Crystals that contain niobium: volume per atom and density of states near the Fermi level

For 8 crystals that contain niobium, the volume per atom and density of states near the Fermi level were calculated with LDA using SIESTA 5.4.2. The results are collected in the following table.

| crystal | structure | volume per atom (Å³) | DOS within 0.2 eV of the Fermi level (states/eV per atom) |
|---|---|---|---|
| TaNb3N4 | P-6m2 | 10.337 | 0.19 |
| Ta2NbC3 | Immm | 10.800 | 0.31 |
| TaNbC2 | R-3m | 10.815 | 0.33 |
| Hf2Nb3N5 | I4/mmm | 10.728 | 0.39 |
| Ti3Nb2N5 | I4/mmm | 9.716 | 0.42 |
| HfNbCo4Si4 | Cmmm | 12.466 | 0.47 |
| NbMo3 | Cmmm | 15.626 | 0.50 |
| Nb2Si3GeC4 | R3m | 12.741 | 0.51 |

Of all crystals listed, NbMo3 shows the largest volume per atom (15.626 Å³). At the other end of the range stands Ti3Nb2N5, with 9.716 Å³. As a rule, though not without exceptions, a higher density of states near the Fermi level is accompanied by a larger volume per atom. The trend does not hold for all pairs. The density of states near the Fermi level of Ti3Nb2N5 is higher than that of Ta2NbC3 (0.42 states/eV per atom against 0.31 states/eV per atom), but its volume per atom is smaller (9.716 Å³ against 10.800 Å³). A comparison of group means shows that the 3 crystals that contain nitrogen average 10.260 Å³ in volume per atom, and the others 12.490 Å³.

LDA usually gives volumes slightly smaller than measured, and so densities slightly too high.